**Table of electron affinity, ionisation energy and minimum direct gap for sheets that contain chlorine**

This table contains 8 sheets that contain chlorine together with their electron affinity, ionisation energy and minimum direct gap. None of the values were taken from elsewhere, since I calculated all of them with HSE06@PBE in GPAW. The crystal structures used here had already been relaxed with rev-vdW-DF2.

| crystal | form | electron affinity (eV) | ionisation energy (eV) | minimum direct gap (eV) |
|---|---|---|---|---|
| Ge2NCl | single layer | 4.3 | 5.73 | 1.713 |
| GeSnPCl | 2 layers | 4.4 | 5.80 | 1.727 |
| CdSnCl4 | single layer | 3.4 | 7.34 | 4.396 |
| PbCl2 | parallel, Cl over Pb | 4.0 | 7.99 | 4.326 |
| ZnCl2 | single layer | 2.8 | 8.89 | 6.060 |
| WCl2O2 | 2 layers | 5.7 | 8.97 | 3.333 |
| CaCl2 | 2 layers | 1.8 | 9.01 | 7.307 |
| MgCl2 | 3 layers | 2.0 | 9.05 | 7.132 |

- I found the highest ionisation energy for MgCl2, at 9.05 eV, while the lowest belongs to Ge2NCl, at 5.73 eV.
- As far as I can see, the minimum direct gap tends to be larger where the ionisation energy is higher, with some exceptions.
- An example that breaks the pattern is WCl2O2 compared with CdSnCl4. Its ionisation energy (8.97 eV) is higher than that of CdSnCl4 (7.34 eV), and still its minimum direct gap (3.333 eV) is smaller than the 4.396 eV of CdSnCl4.
- Although the ionisation energy of WCl2O2 (8.97 eV) hardly differs from that of MgCl2 (9.05 eV), the minimum direct gap is 3.333 eV in one case and 7.132 eV in the other.